Calculated density of states near the Fermi level and formation energy of crystals that contain tantalum

For 14 crystals that contain tantalum, the density of states near the Fermi level and formation energy were calculated with TPSS using VASP, and the results are collected in the following table. The mean atomic mass given in the table is not a calculated result but follows directly from the chemical formula.

| crystal | structure | DOS within 0.2 eV of the Fermi level (states/eV per atom) | mean atomic mass (u) | formation energy (eV/atom) |
|---|---|---|---|---|
| TaNb | P4/mmm | 1.171 | 136.9 | 0.1747 |
| TaMo3 | Pm-3n | 0.869 | 117.2 | 0.0920 |
| TaSiC2 | P3m1 | 0.479 | 58.3 | 0.0445 |
| TiTaSi2Ge2 | F222 | 0.273 | 71.7 | −0.4626 |
| Ti3TaSi4 | Pmmm | 0.570 | 54.6 | −0.5108 |
| TaRu3Si2 | P4/mmm | 0.543 | 90.1 | −0.6050 |
| TaN | zinc blende | 0.674 | 97.5 | −0.6072 |
| TaN | wurtzite | 0.186 | 97.5 | −0.7197 |
| TaCrN | P4/nmm | 0.363 | 82.3 | −0.7986 |
| HfTaC2 | P4/mmm | 0.268 | 95.9 | −0.9376 |
| Ta2NbN3 | P-6 | 0.107 | 82.8 | −1.1988 |
| TaN | WC type | 0.034 | 97.5 | −1.1989 |
| BaTaAsO2 | P4/mmm | 0.191 | 85.0 | −1.8538 |
| BaTaPO2 | P4/mmm | 0.181 | 76.3 | −1.9759 |

At 1.171 states/eV per atom, the density of states near the Fermi level of TaNb is highest among these crystals, and at 0.034 states/eV per atom, that of TaN (WC type) is lowest. Sorting the crystals by density of states near the Fermi level reveals a general tendency for the formation energy to be higher where the density of states near the Fermi level is higher. The trend does not hold for every pair. For TaN (zinc blende) the density of states near the Fermi level is 0.674 states/eV per atom, higher than the 0.479 states/eV per atom of TaSiC2, but the formation energy of TaN (zinc blende) is −0.6072 eV/atom, which is lower than the 0.0445 eV/atom found for TaSiC2.